## Calculated substitution energy, distance to the site's neighbours and change in volume per atom for arsenic-doped crystals

For 9 arsenic-doped crystals, the substitution energy, distance to the site's neighbours and change in volume per atom were calculated with SevenNet-l3i5 using SevenNet. The values are given below.

\begin{tabular}{lrrrrr}
\hline
crystal & crystal structure & defect & substitution energy (eV) & mean distance to neighbours (Å) & change in volume (\%) \\
\hline
SiGeSn2 & P3m1 & As-doped, cell of 32 atoms & 0.00 & 2.73 & 0.625 \\
Si3Ge & P3m1 & As-doped, cell of 36 atoms & 0.21 & 2.48 & 0.152 \\
AlP & zinc blende & As-doped, cell of 32 atoms & 0.28 & 2.47 & 0.705 \\
SnPbTeS & R3m & As-doped, cell of 28 atoms & 0.54 & 3.06 & -1.337 \\
Sn4TeSe2S5 & Cm & As-doped, cell of 24 atoms & 0.99 & 2.72 & -0.984 \\
SiC & wurtzite & As-doped, cell of 48 atoms & 2.42 & 2.26 & 2.825 \\
MgCN2 & R-3m & As-doped, cell of 64 atoms & 3.81 & 1.77 & 3.745 \\
In2Si2O7 & Fd-3m & As-doped, cell of 44 atoms & 7.07 & 2.31 & 4.733 \\
ZrSiO4 & I4\_1/a & As-doped, cell of 24 atoms & 8.50 & 2.19 & 7.498 \\
\hline
\end{tabular}

Of all entries, As-doped ZrSiO4 has the largest change in volume per atom, at 7.498 %, while As-doped SnPbTeS has the smallest change in volume per atom, at -1.337 %. Change in volume per atom and distance to the site's neighbours run roughly against each other: the crystals with a larger change in volume per atom mostly have a smaller distance to the site's neighbours. A counterexample is given by As-doped SiGeSn2 and As-doped Si3Ge. Although As-doped SiGeSn2 has the larger change in volume per atom (0.625 % against 0.152 %), a larger distance to the site's neighbours is obtained for it (2.73 Å against 2.48 Å). A mean change in volume per atom of -0.565 % is obtained for the 3 crystals that contain tin, compared with 3.276 % for the others.

The defect energies refer to neutral defects, with atoms exchanged with the pure elements.